The table below lists the band gap and volume per atom of 13 crystals that contain zinc, calculated with r2SCAN in VASP. I added the mean atomic mass for comparison. It comes from the formula, not from the calculations.

```json
[
  {"crystal": "ZnWO4", "structure": "P2/c", "band gap (eV)": 3.2, "mean atomic mass (u)": 52.2, "volume per atom (Å³)": 11.0},
  {"crystal": "ZnCdO2", "structure": "R-3m", "band gap (eV)": 0.5, "mean atomic mass (u)": 52.4, "volume per atom (Å³)": 11.4},
  {"crystal": "MgZnHg2O4", "structure": "Pmmm", "band gap (eV)": 0.0, "mean atomic mass (u)": 69.4, "volume per atom (Å³)": 12.5},
  {"crystal": "ZnSnO2", "structure": "I4_1/amd", "band gap (eV)": 0.3, "mean atomic mass (u)": 54.0, "volume per atom (Å³)": 13.4},
  {"crystal": "Zn3Al2N4", "structure": "C2/c", "band gap (eV)": 1.6, "mean atomic mass (u)": 34.0, "volume per atom (Å³)": 13.8},
  {"crystal": "CdZnS2", "structure": "P4/mmm", "band gap (eV)": 0.0, "mean atomic mass (u)": 60.5, "volume per atom (Å³)": 18.5},
  {"crystal": "ZnBeTeS", "structure": "R3m", "band gap (eV)": 1.3, "mean atomic mass (u)": 58.5, "volume per atom (Å³)": 21.4},
  {"crystal": "RbZn4As3", "structure": "P4/mmm", "band gap (eV)": 0.3, "mean atomic mass (u)": 71.5, "volume per atom (Å³)": 22.4},
  {"crystal": "Zn4TeSe3", "structure": "P-43m", "band gap (eV)": 1.6, "mean atomic mass (u)": 78.3, "volume per atom (Å³)": 24.1},
  {"crystal": "Rb2ZnCoCl6", "structure": "P-3m1", "band gap (eV)": 0.0, "mean atomic mass (u)": 50.8, "volume per atom (Å³)": 25.4},
  {"crystal": "ZnCdTe2", "structure": "R-3m", "band gap (eV)": 0.0, "mean atomic mass (u)": 108.2, "volume per atom (Å³)": 25.8},
  {"crystal": "MgZnSn2As4", "structure": "I-42m", "band gap (eV)": 0.2, "mean atomic mass (u)": 78.3, "volume per atom (Å³)": 26.4},
  {"crystal": "MgZnTe2", "structure": "P-4m2", "band gap (eV)": 2.1, "mean atomic mass (u)": 86.2, "volume per atom (Å³)": 31.1}
]
```

Of all the crystals here, MgZnTe2 has the largest volume per atom (31.1 Å³), while ZnWO4 has the smallest (11.0 Å³). There is a general tendency for the volume per atom and the mean atomic mass to rise together, though not in every case.

Compare Rb2ZnCoCl6 and MgZnHg2O4: the volume per atom is larger for Rb2ZnCoCl6 (25.4 Å³, against 12.5 Å³), but the mean atomic mass is lower (50.8 u, against 69.4 u). A further case is Zn3Al2N4 compared with ZnCdO2. Their volume per atom values are 13.8 Å³ and 11.4 Å³, so the larger volume per atom belongs to Zn3Al2N4, while their mean atomic mass values are 34.0 u and 52.4 u, which means the mean atomic mass of Zn3Al2N4 is lower. With volumes per atom of 25.4 Å³ and 25.8 Å³, Rb2ZnCoCl6 and ZnCdTe2 hardly differ in this respect. In mean atomic mass, though, they are clearly apart: 50.8 u for Rb2ZnCoCl6 and 108.2 u for ZnCdTe2.